### Longitudinal speed of sound, volume per atom and Poisson's ratio across crystals that contain tantalum

For 17 crystals that contain tantalum, we calculated the longitudinal speed of sound, volume per atom and Poisson's ratio with SevenNet-0 in SevenNet 0.13.0, and the results are gathered in the table below.

```
crystal         structure  longitudinal speed of sound (km/s)  volume per atom (Å³)  Poisson's ratio
Ta7In               Im-3m                               3.643                 18.56            0.456
TaNbW2               Pmmm                               4.463                 17.13            0.418
TiTaMo               I4mm                               4.674                 16.75            0.422
Ta2Co              I4/mcm                               4.362                 15.61            0.421
Ba2TaSnO6           Fm-3m                               5.004                 15.40            0.282
HfTa2Si6             C222                               5.254                 15.10            0.327
LuTaO4               C2/m                               5.229                 14.95            0.362
Ta2VMoO8               Cm                               5.421                 13.91            0.378
Ta2NbVO8             C222                               5.120                 13.29            0.398
YScTaNbO8              P2                               5.870                 12.65            0.343
SrCaTa2O6            Amm2                               5.071                 12.63            0.322
HfTiTaCo9            P4mm                               4.824                 12.17            0.368
Na3Ta2AgSb2O12         R3                               6.103                 12.14            0.279
Na4Ta3SbO12           P-1                               6.033                 12.05            0.204
TiTaCo6            P4/mmm                               5.207                 11.82            0.363
TaNbCN               Pmm2                               6.424                 11.44            0.307
TaNbB2O8             Pmma                               8.217                  9.15            0.264
```

There is a general tendency for the longitudinal speed of sound to be lower in crystals whose Poisson's ratio is higher. Compare Ta2VMoO8 with Ba2TaSnO6. Although the Poisson's ratio of Ta2VMoO8 (0.378) is higher than that of Ba2TaSnO6 (0.282), the longitudinal speed of sound of Ta2VMoO8 (5.421 km/s) is higher than that of Ba2TaSnO6 (5.004 km/s). If we separate out the 9 crystals that contain oxygen, their Poisson's ratio averages 0.315. For the rest, the average is 0.385. The highest Poisson's ratio in the table belongs to Ta7In (0.456). The lowest Poisson's ratio belongs to Na4Ta3SbO12 (0.204).